## Calculated volume per atom, minimum direct gap and formation energy of crystals of four elements

The table below lists the volume per atom, minimum direct gap and formation energy of 9 crystals of four elements. All values were calculated with PBE in VASP.

| crystal | structure | volume per atom (Å³) | minimum direct gap (eV) | formation energy (eV/atom) |
|---|---|---|---|---|
| MgZn3CdTe5 | R3m | 31.841 | 0.83 | -0.53 |
| Zn7HgTe7Se | Pm | 29.620 | 0.44 | -0.43 |
| CaCdHg6S8 | P-42m | 27.408 | 0.23 | -0.40 |
| Ge2SnTeSe2 | P3m1 | 26.862 | 0.43 | -0.24 |
| Mg2Zn4SeS5 | P3m1 | 21.702 | 1.77 | -0.96 |
| KInH2O2 | Amm2 | 16.132 | 1.37 | -1.01 |
| Y2AlInN4 | P-4m2 | 15.220 | 0.84 | -0.93 |
| HfTi2Pb3O9 | Cmmm | 13.165 | 2.16 | -2.38 |
| Na2BiPO6 | R-3 | 11.245 | 0.47 | -1.39 |

Crystals with a larger volume per atom tend to have a higher formation energy as well, though the trend has exceptions. Compare MgZn3CdTe5 with Ge2SnTeSe2. The volume per atom is 31.841 Å³ for MgZn3CdTe5 and 26.862 Å³ for Ge2SnTeSe2, so MgZn3CdTe5 has the larger volume per atom. Even so, its formation energy is lower: -0.53 eV/atom against -0.24 eV/atom. A mean volume per atom of 29.441 Å³ is found for the 3 crystals that contain tellurium, against 17.479 Å³ for the remaining ones.